Here we have 16 crystals that contain gold, and for each of them the density of states near the Fermi level, maximum atomic spin moment and degree of spin polarisation near the Fermi level as calculated with LDA. The calculations were run in SIESTA. For the structures themselves we relied on a previous relaxation with PBEsol.

```
crystal             DOS within 0.2 eV of the Fermi level (states/eV per atom)  max. spin moment of an atom (μB)  degree of spin polarisation (%)
MnAu4 (I4/m)                                                              0.3                             3.842                                7
Mn3Au2PtSb3 (P3m1)                                                        0.3                             4.310                                6
Mn2Au5 (C2/m)                                                             0.4                             3.882                               19
MnZn2Au (P4/mmm)                                                          0.5                             2.679                               38
MnAl5Co2AuPt (Pm)                                                         0.5                             1.511                               22
NiAuO2 (P6_3/mmc)                                                         0.6                             0.386                               39
MnAlNiAu (Pmmm)                                                           0.8                             3.053                               73
TiCu2Au (P4/mmm)                                                          0.9                             0.163                                8
Fe3Au (Cu3Au type)                                                        1.0                             2.536                               68
In3Co4Au (P-6m2)                                                          1.1                             1.775                               66
In3Ni4Au (P-6m2)                                                          1.2                             0.521                               55
VAu2 (Immm)                                                               1.2                             1.630                               71
Ni3Au (R-3m)                                                              1.6                             0.647                               76
Ni2AuPd (I-4m2)                                                           1.6                             0.610                               76
Ni3Au (Imm2)                                                              1.7                             0.527                               75
Ni3Au (Cu3Au type)                                                        1.7                             0.459                               77
```

The density of states near the Fermi level and the degree of spin polarisation near the Fermi level tend to move together. A higher density of states near the Fermi level usually comes with a higher degree of spin polarisation near the Fermi level, but not in every case. The tendency does not always hold. For In3Ni4Au the density of states near the Fermi level is 1.2 states/eV per atom, for MnAlNiAu it is 0.8 states/eV per atom. The degree of spin polarisation near the Fermi level of In3Ni4Au is 55 %, which is lower than the 73 % of MnAlNiAu. We see the same kind of departure with TiCu2Au and MnZn2Au. Here the density of states near the Fermi level is higher for TiCu2Au (0.9 states/eV per atom) than for MnZn2Au (0.5 states/eV per atom), and still the degree of spin polarisation near the Fermi level of TiCu2Au is lower, at 8 % as opposed to 38 % for MnZn2Au. The 6 crystals that contain manganese have a mean density of states near the Fermi level of 0.5 states/eV per atom, the others one of 1.3 states/eV per atom.